The table lists volume per atom, density and band gap for 11 crystals that contain oxygen, calculated with PBE in VASP. The mean atomic mass is not a calculated result. It follows from the chemical formula.

```
crystal     structure  volume per atom (Å³)  density (g/cm³)  mean atomic mass (u)  band gap (eV)
NbCrO4          I-4m2                12.211             4.73                 34.82           0.00
CuBiO2           P4mm                15.083             8.38                 76.13           0.00
InAuO          P4_222                21.674             8.37                109.26           0.00
Ba2TaSbO6      P4/mmm                15.548             7.19                 67.34           0.00
Cu5SnO6          P3m1                12.679             5.81                 44.37           0.00
Ba2MnNiO6      P4/mmm                12.511             6.43                 48.43           0.00
Ba3HfSn2O9      P-3m1                14.624             7.36                 64.79           2.28
HfIrRu2O8        C2/m                11.309             8.58                 58.40           0.00
Pt2O        CdI2 type                13.647            16.47                135.39           0.00
TiNb3O8          C2/m                11.695             5.38                 37.88           0.00
ZnCd5O6          P2/m                13.101             7.64                 60.29           0.00
```

Where the volume per atom is larger, the mean atomic mass is mostly higher as well. Against the trend, Ba2TaSbO6, although its volume per atom (15.548 Å³) is larger than that of Pt2O (13.647 Å³), has a mean atomic mass of 67.34 u, which is lower than the 135.39 u of Pt2O. The volume per atom is largest for InAuO (21.674 Å³) and smallest for HfIrRu2O8 (11.309 Å³).

Calculations of this kind do not show whether all of these crystals can be made. Some exist only on paper.